Below are 9 crystals of space group Pnnm that contain nitrogen, each with its mean nearest-neighbour distance, lattice parameter c, lattice parameter b and density as calculated with r2SCAN in the unnamed code.

| crystal | mean nearest-neighbour distance (Å) | c (Å) | b (Å) | density (g/cm³) |
|---|---|---|---|---|
| CN | 1.43 | 2.36 | 5.292 | 3.513 |
| SiN | 1.74 | 2.89 | 7.210 | 2.803 |
| VMoN2 | 2.10 | 2.80 | 5.479 | 7.799 |
| Ti2CN | 2.13 | 2.98 | 5.166 | 5.129 |
| TiMoN2 | 2.14 | 2.87 | 5.554 | 7.282 |
| NbMoN2 | 2.20 | 2.92 | 5.748 | 8.671 |
| HfMoN2 | 2.23 | 3.00 | 5.751 | 11.470 |
| Hf2CN | 2.28 | 3.19 | 5.514 | 13.158 |
| Zr2CN | 2.31 | 3.23 | 5.597 | 6.882 |

The density ranges from 2.803 g/cm³ for SiN up to 13.158 g/cm³ for Hf2CN. Crystals with a larger mean nearest-neighbour distance mostly have a higher density too. Compare Zr2CN and NbMoN2. The mean nearest-neighbour distance of Zr2CN is larger, 2.31 Å against 2.20 Å, but its density is lower: 6.882 g/cm³ against 8.671 g/cm³. Ti2CN 5.129 g/cm³, Zr2CN 6.882 g/cm³, Hf2CN 13.158 g/cm³. Going down the group, the density rises at each step.